## Lattice parameter a, minimum direct gap and effective hole mass for a set of crystals of space group I4_1/a that contain sulfur

For this exercise I calculated the lattice parameter a, minimum direct gap and effective hole mass of 6 crystals of space group I4_1/a that contain sulfur with PBEsol, running VASP 6.6.1, and collected the results in the table below.

```
crystal	a (Å)	minimum direct gap (eV)	hole mass (mₑ)
CaMoS4	6.1098	0.5	1.057
BaMoS4	6.3368	1.0	1.077
SrMoS4	6.2307	0.8	1.135
SrWS4	6.2709	1.1	1.270
LaNbS4	6.3589	1.2	1.002
BaWS4	6.3883	1.5	1.226
```

No crystal in the table has a lattice parameter a above that of BaWS4 (6.3883 Å) or below that of CaMoS4 (6.1098 Å). Crystals with a larger minimum direct gap mostly have a larger lattice parameter a as well. Not every pair fits. The lattice parameter a of SrWS4 is smaller than that of BaMoS4 (6.2709 Å against 6.3368 Å), although the minimum direct gap of SrWS4 is larger (1.1 eV against 1.0 eV). I split the table into the 3 crystals that contain molybdenum and the remaining ones. Their mean lattice parameters a are 6.2258 Å and 6.3394 Å.